For 11 crystals of space group Cm that contain nitrogen, the band gaps were calculated with PBE using GPAW 26.7.0, and the results are collected below. All calculations start from structures that had already been relaxed with PBEsol. The mean atomic mass in the table is not a calculated result. It follows directly from the formula.

```
crystal     mean atomic mass (u)  band gap (eV)
AlB3PN3                     16.6           0.52
AlGa2BN4                    29.2           2.92
YSc4AlGaN7                  33.1           0.41
Al2AsN                      35.7           1.35
Ga2AsN                      57.1           0.50
ZrHfN2O                     62.7           1.80
AlGa3Sb2N2                  63.5           0.00
GaIn5As3N3                  75.9           0.00
In2AsN                      79.6           0.00
TaWCN                       97.7           0.00
ZrHf5Al2N2                 106.6           0.00
```

As a rule, the mean atomic mass goes down as the band gap goes up, though not in every case. ZrHfN2O and YSc4AlGaN7 go against this: ZrHfN2O has a band gap of 1.80 eV and YSc4AlGaN7 one of 0.41 eV, but the mean atomic mass is 62.7 u for ZrHfN2O and 33.1 u for YSc4AlGaN7, so that of ZrHfN2O is higher. In the series Al2AsN 1.35 eV, Ga2AsN 0.50 eV, In2AsN 0.00 eV, only one element changes, moving down its group, and the band gap goes down at every step.